# Band gaps of crystals that contain hydrogen

I calculated the band gaps of 10 crystals that contain hydrogen with G0W0@PBE. The program used was VASP 6.6.1. The results are collected in the table. These calculations start from structures that had already been relaxed with PBEsol. The calculations did not produce the mean atomic mass. It was worked out from the formula.

```
crystal              band gap (eV)  mean atomic mass (u)
CdH2O2 (Cm)                   3.26                 29.28
Ca2OsH6 (Fm-3m)               4.25                 30.71
RbHO (P2_1/m)                 5.81                 34.16
NaAlH4 (I4_1/a)               6.85                  9.00
SrHF (half-Heusler)           7.41                 35.88
SrCaOsH6 (F-43m)              4.06                 36.00
Cs2PtH6 (Fm-3m)               6.14                 51.88
V2AgHO6 (R3)                  2.02                 30.68
K3NaH4 (Pm-3m)                4.63                 18.04
YBiH2O4 (Pm)                  3.82                 45.49
```

The largest band gap in the table belongs to SrHF (7.41 eV). The smallest band gap belongs to V2AgHO6 (2.02 eV). There is no obvious pattern linking the band gap to the mean atomic mass in these data. A mean band gap of 3.73 eV is found for the 4 crystals that contain oxygen. The remaining crystals give a mean of 5.56 eV.